Each of the 11 crystals with the cubic perovskite structure that contain fluorine in the table was calculated with PET-OMat-S in UPET 0.3.1, and the columns give the lattice parameter a, Young's modulus and bulk modulus that came out.

| crystal | a (Å) | Young's modulus (GPa) | bulk modulus (GPa) |
|---|---|---|---|
| CsSnF3 | 4.80 | 44.84 | 41.3 |
| KSnF3 | 4.73 | 38.41 | 42.6 |
| CsCaF3 | 4.58 | 68.11 | 47.0 |
| RbCaF3 | 4.52 | 66.12 | 47.7 |
| KCaF3 | 4.48 | 64.33 | 48.2 |
| CaTlF3 | 4.51 | 61.43 | 50.2 |
| KCdF3 | 4.47 | 55.97 | 55.5 |
| KMnF3 | 4.26 | 73.36 | 60.5 |
| CsMgF3 | 4.25 | 92.25 | 63.6 |
| KMgF3 | 4.05 | 105.84 | 67.0 |
| KZnF3 | 4.13 | 84.35 | 70.6 |

Most crystals with a larger lattice parameter a show a lower Young's modulus, but this holds as a tendency rather than a rule. An example that breaks the trend is CsCaF3, which has a larger lattice parameter a than KCdF3 (4.58 Å and 4.47 Å) but a Young's modulus that is higher (68.11 GPa and 55.97 GPa).